Below are 13 crystals that contain indium. Their volume per atom and band gap were calculated using r2SCAN as implemented in VASP.

| crystal | structure | volume per atom (Å³) | band gap (eV) |
|---|---|---|---|
| AlIn7Sb7As | Pm | 33.600 | 0.00 |
| GaIn3SbAs3 | Pmm2 | 28.605 | 0.00 |
| AlInAg2Se4 | P2_1 | 26.549 | 0.00 |
| Na2InSn | F-43m | 26.087 | 0.00 |
| In3SbAs2 | P2/m | 24.838 | 0.00 |
| Y3InP4 | Pm-3m | 22.717 | 0.00 |
| In2SbN | Pmn2_1 | 22.523 | 0.00 |
| InHgPt | R3m | 22.163 | 0.00 |
| InCu3Ag2Sn2 | Pm | 17.989 | 0.00 |
| ScInCdC2 | P-4m2 | 17.064 | 0.60 |
| Al3In5N8 | P3m1 | 13.615 | 0.90 |
| In2CdGeO6 | P-6m2 | 13.136 | 0.00 |
| Al2GaInN4 | P-6m2 | 11.595 | 1.84 |

The largest volume per atom belongs to AlIn7Sb7As (33.600 Å³), the smallest volume per atom to Al2GaInN4 (11.595 Å³). Crystals with a larger volume per atom tend to have a smaller band gap. Not every pair fits. ScInCdC2 has a volume per atom of 17.064 Å³ and In2CdGeO6 one of 13.136 Å³, yet the band gap of ScInCdC2 (0.60 eV) is larger than that of In2CdGeO6 (0.00 eV). Splitting the table, the 3 crystals that contain arsenic give a mean volume per atom of 29.014 Å³, the remainder 19.344 Å³.